**Crystals of space group Im-3m: heat capacity at 300 K and lattice parameter a**

The table lists the heat capacity at 300 K and lattice parameter a of 16 crystals of space group Im-3m. All values were calculated with PET-OMAD-S in UPET.

\begin{tabular}{lrr}
\hline
crystal & isobaric heat capacity at 300 K (J/(K·mol of atoms)) & a (Å) \\
\hline
Al4Co3Ru & 21.9 & 5.7332 \\
Al4Ni3Rh & 22.9 & 5.7980 \\
Al4Ni3Os & 22.6 & 5.8076 \\
Al4Ni3Pt & 23.2 & 5.8514 \\
TiRu4Si3 & 22.5 & 5.8689 \\
Ti4Be3Ru & 21.1 & 5.9268 \\
Al4NiOs3 & 22.4 & 5.9352 \\
Ti4Fe3Re & 22.9 & 5.9368 \\
Al4RhIr3 & 22.6 & 5.9693 \\
Al4RuOs3 & 22.5 & 5.9768 \\
ScTi3Ru4 & 23.1 & 6.1395 \\
LiSc3Pd4 & 24.1 & 6.4112 \\
ScZr3Ru4 & 23.6 & 6.4221 \\
Sc4AgRh3 & 24.1 & 6.4542 \\
Mg4Ag3Au & 24.6 & 6.5442 \\
Mg4TlAg3 & 25.1 & 6.7109 \\
\hline
\end{tabular}

The lattice parameter a and the heat capacity at 300 K tend to rise together. A larger lattice parameter a mostly goes with a higher heat capacity at 300 K. Al4RuOs3 is an exception. Its lattice parameter a is larger than that of Al4Ni3Pt (5.9768 Å against 5.8514 Å). But its heat capacity at 300 K is lower: 22.5 J/(K·mol of atoms) against 23.2 J/(K·mol of atoms).

The largest value of the heat capacity at 300 K is 25.1 J/(K·mol of atoms), for Mg4TlAg3. The smallest is 21.1 J/(K·mol of atoms), for Ti4Be3Ru. The mean heat capacity at 300 K is 24.6 J/(K·mol of atoms) for the crystals that contain silver. There are 3 of them. The mean for all other crystals is 22.7 J/(K·mol of atoms).